The following values are calculated, not measured: phonon-limited resistivity at 300 K, electron–phonon coupling constant and density of states near the Fermi level for 8 crystals of two elements, obtained with r2SCAN in the unnamed code.

```json
[
  {"crystal": "Zr2Si", "structure": "P-62m", "resistivity from phonons at 300 K (μΩ cm)": 42.14, "electron–phonon coupling λ": 0.270, "DOS within 0.2 eV of the Fermi level (states/eV per atom)": 0.6},
  {"crystal": "Ti2Si", "structure": "P-62m", "resistivity from phonons at 300 K (μΩ cm)": 28.02, "electron–phonon coupling λ": 0.175, "DOS within 0.2 eV of the Fermi level (states/eV per atom)": 0.5},
  {"crystal": "TaPd2", "structure": "Immm", "resistivity from phonons at 300 K (μΩ cm)": 16.85, "electron–phonon coupling λ": 0.580, "DOS within 0.2 eV of the Fermi level (states/eV per atom)": 0.6},
  {"crystal": "Ta3Nb", "structure": "Fm-3m", "resistivity from phonons at 300 K (μΩ cm)": 15.83, "electron–phonon coupling λ": 1.124, "DOS within 0.2 eV of the Fermi level (states/eV per atom)": 1.3},
  {"crystal": "TaNi", "structure": "P4/nmm", "resistivity from phonons at 300 K (μΩ cm)": 15.53, "electron–phonon coupling λ": 0.337, "DOS within 0.2 eV of the Fermi level (states/eV per atom)": 0.5},
  {"crystal": "TiPd2", "structure": "Immm", "resistivity from phonons at 300 K (μΩ cm)": 12.48, "electron–phonon coupling λ": 0.224, "DOS within 0.2 eV of the Fermi level (states/eV per atom)": 0.5},
  {"crystal": "InAg5", "structure": "P-62m", "resistivity from phonons at 300 K (μΩ cm)": 4.46, "electron–phonon coupling λ": 0.213, "DOS within 0.2 eV of the Fermi level (states/eV per atom)": 0.3},
  {"crystal": "Au3Pt", "structure": "Cu3Au type", "resistivity from phonons at 300 K (μΩ cm)": 4.07, "electron–phonon coupling λ": 0.183, "DOS within 0.2 eV of the Fermi level (states/eV per atom)": 0.4}
]
```

The highest density of states near the Fermi level in the table belongs to Ta3Nb (1.3 states/eV per atom), and the lowest to InAg5 (0.3 states/eV per atom). As a rule, though not without exceptions, a larger electron–phonon coupling constant goes together with a higher density of states near the Fermi level in this table. An exception is InAg5: its electron–phonon coupling constant (0.213) is larger than that of Ti2Si (0.175), yet its density of states near the Fermi level (0.3 states/eV per atom) is lower than that of Ti2Si (0.5 states/eV per atom).